Crystals that contain lithium and their density of states near the Fermi level, volume per atom and density

For 13 crystals that contain lithium, we calculated the density of states near the Fermi level, volume per atom and density with PBE, running GPAW. Here is what came out. The mean atomic mass is given by the formula of each crystal and is not an output of the calculations.

| crystal | DOS within 0.2 eV of the Fermi level (states/eV per atom) | mean atomic mass (u) | volume per atom (Å³) | density (g/cm³) |
|---|---|---|---|---|
| LiAl2Pd (Heusler) | 0.227 | 42 | 14.29 | 4.86 |
| LiCoAs (P4/nmm) | 0.766 | 47 | 14.41 | 5.41 |
| LiMgPd2 (Heusler) | 0.189 | 61 | 14.90 | 6.80 |
| Li3Zn (I4/mmm) | 0.398 | 22 | 16.54 | 2.16 |
| Li3ZnSn (R3m) | 0.215 | 41 | 16.98 | 4.01 |
| Li2AgSn (F-43m) | 0.274 | 60 | 17.89 | 5.58 |
| LiCdAg2 (Heusler) | 0.311 | 84 | 17.97 | 7.74 |
| LiTlAg2 (I4/mmm) | 0.317 | 107 | 19.19 | 9.24 |
| Li2LaAl (Heusler) | 0.325 | 45 | 21.41 | 3.49 |
| Li2MgGe2Sn (R3m) | 0.162 | 50 | 21.56 | 3.88 |
| NaLiHg2Te2 (P-3m1) | 0.426 | 114 | 28.21 | 6.73 |
| LiAgSnSb2 (P-4m2) | 0.165 | 95 | 28.35 | 5.59 |
| Cs2LiGaI6 (P4/mmm) | 0.258 | 110 | 41.99 | 4.37 |

Of the crystals in the table, LiTlAg2 has the highest density, at 9.24 g/cm³, and Li3Zn the lowest, at 2.16 g/cm³. Where the density is higher, the mean atomic mass is usually higher too.

A case that breaks the pattern is LiMgPd2 next to Cs2LiGaI6. Its density is higher, 6.80 g/cm³ compared with 4.37 g/cm³, and still its mean atomic mass is lower, 61 u compared with 110 u. Why is Cs2LiGaI6 less dense than LiMgPd2 when its atoms are heavier? They are spread out more, at 41.99 Å³ per atom compared with 14.90 Å³. Density is mean atomic mass over volume per atom, so the larger volume settles it. A further exception is LiAl2Pd compared with Li2MgGe2Sn. Although the density of LiAl2Pd is higher (4.86 g/cm³ versus 3.88 g/cm³), its mean atomic mass is lower (42 u versus 50 u). In Li2MgGe2Sn the atoms are heavier than in LiAl2Pd, but they also take up more space, 21.56 Å³ versus 14.29 Å³ per atom. Because density is mass divided by volume, this larger volume is what makes Li2MgGe2Sn the less dense one. With a density of 6.80 g/cm³ for LiMgPd2 and 6.73 g/cm³ for NaLiHg2Te2, the two are close, yet the mean atomic mass is 61 u for LiMgPd2 and 114 u for NaLiHg2Te2.